**Transverse speed of sound, shear modulus and mean nearest-neighbour distance of crystals that contain tin**

The table gives the transverse speed of sound, shear modulus and mean nearest-neighbour distance calculated for 16 crystals that contain tin. The calculations were performed with UPET at the PET-OMat-S+D3(BJ) level. The mean atomic mass was obtained from the formula and not from the calculations.

| crystal | transverse speed of sound (km/s) | shear modulus (GPa) | mean nearest-neighbour distance (Å) | mean atomic mass (u) |
|---|---|---|---|---|
| TiSi8SnC10 (R3m) | 5.79 | 129 | 1.898 | 25.6 |
| Mg4SiGeSn2N8 (P1) | 3.90 | 69 | 1.926 | 34.2 |
| Mg3SiSn2N6 (P31m) | 3.83 | 67 | 1.907 | 35.2 |
| GeSnO4 (Cmmm) | 3.83 | 94 | 1.941 | 42.6 |
| SiGeSnN4 (Pm) | 3.50 | 63 | 1.832 | 39.4 |
| SnO2 (Pbcn) | 3.40 | 79 | 2.054 | 50.2 |
| MgCdSn2P4 (I-4) | 2.62 | 29 | 2.522 | 62.3 |
| SiGeSn2 (R3m) | 2.53 | 32 | 2.617 | 84.5 |
| Sr2CaGa3Sn3H3 (R3) | 2.46 | 32 | 2.169 | 65.3 |
| Li2CdSnS4 (I-42m) | 2.15 | 16 | 2.405 | 46.7 |
| Ga2CdSnAs4 (I-42m) | 2.15 | 25 | 2.521 | 83.8 |
| Cd4SnS6 (Cc) | 1.95 | 18 | 2.477 | 69.2 |
| MgSn2I3Br3 (P-31m) | 1.51 | 11 | 2.861 | 98.0 |
| Cs4Sn3PbBr12 (Im-3m) | 1.45 | 9 | 3.155 | 102.7 |
| MgSn2I6 (P-31m) | 1.42 | 10 | 2.981 | 113.7 |
| Cs2SnBr6 (Fm-3m) | 1.12 | 6 | 2.917 | 96.0 |

A higher transverse speed of sound is generally accompanied by a higher shear modulus, although the trend is not strict. This tendency does not hold for Mg3SiSn2N6 and SnO2. Although Mg3SiSn2N6 has the higher transverse speed of sound of the two (3.83 km/s against 3.40 km/s), its shear modulus, 67 GPa, is lower than that of SnO2, 79 GPa. The transverse speed of sound ranges from 1.12 km/s for Cs2SnBr6 to 5.79 km/s for TiSi8SnC10. A mean transverse speed of sound of 3.91 km/s is obtained for the 5 crystals that contain silicon, and one of 2.19 km/s for the remaining crystals.